### Calculated volume per atom and elastic constant C11 for crystals of three elements

The table below lists the volume per atom and elastic constant C11 of 9 crystals of three elements, all calculated with MACE-MPA-0 in MACE 0.3.16.

| crystal | structure | volume per atom (Å³) | C11 (GPa) |
|---|---|---|---|
| AlCo2W | Heusler | 12.5 | 242.51 |
| ZrNiF6 | Fm-3m | 16.6 | 194.48 |
| Ta4AsBr | P4mm | 22.0 | 142.70 |
| MgPbS2 | P3m1 | 29.1 | 52.85 |
| AuSiAs | half-Heusler | 20.2 | 97.00 |
| LaGdSi4 | I-4m2 | 20.4 | 112.45 |
| Si9Sn2C | P3 | 20.5 | 103.93 |
| MgCu4S5 | R3m | 19.0 | 96.06 |
| Ta2NbC3 | I4/mmm | 11.3 | 630.36 |

The largest volume per atom in the table belongs to MgPbS2 (29.1 Å³). The smallest belongs to Ta2NbC3 (11.3 Å³). Now compare elastic constant C11 with volume per atom. On the whole, the crystals with a higher elastic constant C11 are the ones whose volume per atom is smaller. An exception appears with Ta4AsBr and MgCu4S5. Although Ta4AsBr has the higher elastic constant C11 (142.70 GPa against 96.06 GPa), its volume per atom of 22.0 Å³ is larger than the 19.0 Å³ of MgCu4S5.